## Density of states near the Fermi level and Fermi velocity across crystals of space group R-3m

Here we have 10 crystals of space group R-3m, and the table gives their density of states near the Fermi level and Fermi velocity as we calculate them with PBE in FLEUR MaX-R8.1. The structures we start from come out of an earlier relaxation with PBEsol, not with the method used here. One column is not a calculated result: the mean atomic mass, which we read off the formula.

```
crystal,DOS within 0.2 eV of the Fermi level (states/eV per atom),mean Fermi velocity (×10⁵ m/s),mean atomic mass (u)
BaInAg2,0.63,5.02,116.97
GaAlSb2,0.54,8.98,85.06
MgIn,0.38,12.10,69.56
HfNb,1.42,4.93,135.70
Ti2SiC,0.46,4.10,33.96
Lu,1.43,2.75,174.97
NiCu2Ag,0.53,5.44,73.41
InAuTe2,0.55,7.84,141.75
In2AsP,0.53,6.99,83.88
AlCo,0.87,3.53,42.96
```

If we scan the density of states near the Fermi level column, Lu comes out on top and MgIn ends up at the bottom. The table shows a clear tendency. Crystals whose density of states near the Fermi level is higher mostly have a mean atomic mass that is higher too.

One exception shows up with AlCo and GaAlSb2: AlCo has the higher density of states near the Fermi level (0.87 states/eV per atom against 0.54 states/eV per atom), and still its mean atomic mass is lower, 42.96 u against 85.06 u. Averaging the density of states near the Fermi level over the 4 crystals that contain indium gives 0.52 states/eV per atom. Over the remaining crystals it gives 0.88 states/eV per atom.